# Elastic constant C44, maximum zone-centre phonon frequency without LO shift and elastic constant C11 of crystals that contain sulfur

This table gives 11 crystals that contain sulfur with their elastic constant C44, maximum zone-centre phonon frequency without LO shift and elastic constant C11, calculated in MACE with MACE-MPA-0.

| crystal | C44 (GPa) | max. phonon at Γ, no LO shift (cm⁻¹) | C11 (GPa) |
|---|---|---|---|
| Ni3SO6 (R3) | 82.45 | 717 | 384.9 |
| B2CS (I-42d) | 162.55 | 716 | 321.2 |
| Al3GaS6 (R3) | 31.35 | 361 | 159.6 |
| LaCoPS (P4/nmm) | 64.11 | 323 | 158.0 |
| Sc3S2 (R-3m) | 55.38 | 309 | 148.1 |
| LiBS2 (I-42d) | 54.14 | 654 | 140.9 |
| LiCr4AlS8 (F-43m) | 42.31 | 397 | 113.6 |
| Mg5Se2S3 (R3m) | 16.39 | 385 | 79.1 |
| YInS2 (R3m) | 9.91 | 255 | 73.0 |
| HgS (zinc blende) | 24.25 | 150 | 58.4 |
| Na6CS (P-6m2) | 8.91 | 302 | 32.4 |

On the whole, maximum zone-centre phonon frequency without LO shift follows elastic constant C11: the higher the elastic constant C11, the higher the maximum zone-centre phonon frequency without LO shift, with exceptions. Al3GaS6 and LiBS2 go against this: Al3GaS6 has the higher elastic constant C11 (159.6 GPa against 140.9 GPa) but the lower maximum zone-centre phonon frequency without LO shift (361 cm⁻¹ against 654 cm⁻¹). The same holds for LaCoPS and LiCr4AlS8, with 158.0 GPa and 113.6 GPa for elastic constant C11, and 323 cm⁻¹ and 397 cm⁻¹ for maximum zone-centre phonon frequency without LO shift. So LaCoPS combines the higher elastic constant C11 with the lower maximum zone-centre phonon frequency without LO shift.